### Computed Poisson's ratio and longitudinal speed of sound for crystals of space group Cm

We calculated the Poisson's ratio and longitudinal speed of sound of 9 crystals of space group Cm with PET-OMAD-S, running the calculations in UPET. The table gathers the results. Unlike the other values, the mean atomic mass is simply worked out from the formula of each crystal.

```
crystal      Poisson's ratio  mean atomic mass (u)  longitudinal speed of sound (km/s)
K3NaAg8S6              0.376                  66.4                                 3.1
Zn2Cd2TeSe3            0.339                  90.0                                 3.7
ZrSiGe4Sn2             0.348                  80.9                                 4.0
LiGaSeS                0.316                  46.9                                 4.0
Ga4SbAs2P              0.257                  72.7                                 4.6
Al5Sb4As               0.266                  69.7                                 4.7
ZrHfTi2Si8             0.209                  49.2                                 6.9
Al3Ga3InN7             0.277                  35.9                                 7.6
Si2C                   0.247                  22.7                                 9.5
```

As a rough rule, crystals with a higher longitudinal speed of sound tend to have a lower Poisson's ratio. Al3Ga3InN7 and Ga4SbAs2P run against this tendency. Al3Ga3InN7 has the higher longitudinal speed of sound of the two (7.6 km/s and 4.6 km/s), while its Poisson's ratio is higher (0.277 and 0.257).